This table reports calculated ionisation energy, electron affinity and minimum direct gap for 10 films with (0001) faces. The calculations were made with WC in SIESTA. The geometry of each crystal comes from a prior relaxation with PBEsol.

<table>
<tr><th>crystal</th><th>crystal structure</th><th>film</th><th>ionisation energy (eV)</th><th>electron affinity (eV)</th><th>minimum direct gap (eV)</th></tr>
<tr><td>Al2O3(0001)</td><td>R-3c</td><td>8.7 Å</td><td>6.79</td><td>1.8</td><td>5.1</td></tr>
<tr><td>La2O3(0001)</td><td>P-3m1</td><td>6.0 Å</td><td>5.47</td><td>1.3</td><td>4.2</td></tr>
<tr><td>SiO2(0001)</td><td>P3_221</td><td>5.5 Å</td><td>8.33</td><td>4.8</td><td>3.6</td></tr>
<tr><td>Lu2O3(0001)</td><td>P-3m1</td><td>5.7 Å</td><td>6.39</td><td>3.0</td><td>3.6</td></tr>
<tr><td>Y2O3(0001)</td><td>R-3c</td><td>7.5 Å</td><td>4.14</td><td>0.8</td><td>3.6</td></tr>
<tr><td>TiZnO3(0001)</td><td>R-3</td><td>9.2 Å</td><td>6.52</td><td>3.3</td><td>3.3</td></tr>
<tr><td>Si(0001)</td><td>P6_3/mmc</td><td>9.5 Å, H-capped</td><td>4.59</td><td>3.8</td><td>1.4</td></tr>
<tr><td>Ge3N4(0001)</td><td>P6_3/m</td><td>6.2 Å</td><td>6.05</td><td>4.8</td><td>1.2</td></tr>
<tr><td>SiGe(0001)</td><td>R-3m</td><td>19.2 Å, H-capped</td><td>4.44</td><td>3.7</td><td>1.1</td></tr>
<tr><td>Cu3AuO2(0001)</td><td>R-3m</td><td>8.7 Å</td><td>5.51</td><td>5.2</td><td>0.3</td></tr>
</table>

Where one crystal has a larger minimum direct gap than another, its electron affinity is in most cases smaller. The tendency does not hold for SiO2(0001) and SiGe(0001). The minimum direct gap is 3.6 eV for SiO2(0001) and 1.1 eV for SiGe(0001), so it is larger for SiO2(0001), whereas the electron affinity of SiO2(0001) (4.8 eV) is larger than that of SiGe(0001) (3.7 eV). Al2O3(0001) has the largest minimum direct gap in the table, at 5.1 eV, while Cu3AuO2(0001) has the smallest, at 0.3 eV. The 7 crystals that contain oxygen have a mean minimum direct gap of 3.4 eV, and the others one of 1.2 eV.